**Computed volume per atom, elastic constant C44, transverse speed of sound and bulk modulus of crystals that contain vanadium**

Calculations with PBEsol in VASP 6.6.1 gave the volume per atom, elastic constant C44, transverse speed of sound and bulk modulus for 9 crystals that contain vanadium, which are tabulated below.

```
crystal               volume per atom (Å³)  C44 (GPa)  transverse speed of sound (km/s)  bulk modulus (GPa)
VFeBi (half-Heusler)                 16.75         12                              1.68                 157
VW (Fd-3m)                           14.36         59                              2.32                 260
TiV2W (Heusler)                      14.33         49                              2.41                 202
HfVMn2 (Heusler)                     13.21         50                              2.67                 202
VZn3 (Cu3Au type)                    13.35         99                              3.12                 135
Ta2VN3 (P-6)                         10.52        179                              3.86                 306
V2C (P-3m1)                          10.59         50                              3.97                 236
V4CN3 (Pm-3m)                         8.53        160                              5.69                 341
VN (NiAs type)                        8.43        320                              6.14                 351
```

Across the table, the volume per atom mostly decreased where the bulk modulus increased. Against this tendency, the bulk modulus of VW (260 GPa) exceeded that of HfVMn2 (202 GPa), while the volume per atom of VW, at 14.36 Å³, was larger than that of HfVMn2, at 13.21 Å³. The 3 crystals that contain nitrogen had a mean bulk modulus of 333 GPa, compared with 199 GPa for the others.